### Point defects in crystals that contain antimony: distance to the site's neighbours and change in volume per atom

Included here are 9 point defects in crystals that contain antimony, each with its distance to the site's neighbours and change in volume per atom. The calculations were carried out in VASP at the PBE level.

| crystal | crystal structure | defect | mean distance to neighbours (Å) | change in volume (%) |
|---|---|---|---|---|
| Mg3SbAs | Pmm2 | In-doped, cell of 30 atoms | 3.107 | 1.595 |
| Al3In2SbAs4 | R3m | Se-doped, cell of 30 atoms | 2.649 | 0.939 |
| AlSb | zinc blende | 6.25% Te | 2.791 | 0.790 |
| Al3Ga3SbAs5 | P3m1 | 11.1% Ge | 2.607 | 0.606 |
| AlGa5Sb6 | Cm | Si-doped, cell of 24 atoms | 2.672 | 0.442 |
| InSb | zinc blende | Se-doped, cell of 32 atoms | 2.847 | -0.180 |
| TaSbO5 | Pm | Ti-doped, cell of 28 atoms | 2.000 | -0.436 |
| Ga2SbAs | P-4m2 | Zn-doped, cell of 32 atoms | 2.561 | -0.460 |
| AlGaSbAs | P3m1 | 12.5% O | 2.331 | -1.547 |

Of the crystals listed, Ti-doped TaSbO5 has the smallest distance to the site's neighbours (2.000 Å) and In-doped Mg3SbAs the largest (3.107 Å). Sorting the table by distance to the site's neighbours shows that the change in volume per atom is mostly larger where the distance to the site's neighbours is larger, though not in every case. One counter-example is Se-doped InSb, whose distance to the site's neighbours of 2.847 Å is larger than the 2.649 Å of Se-doped Al3In2SbAs4. Even so, its change in volume per atom is smaller, at -0.180 % compared with 0.939 %.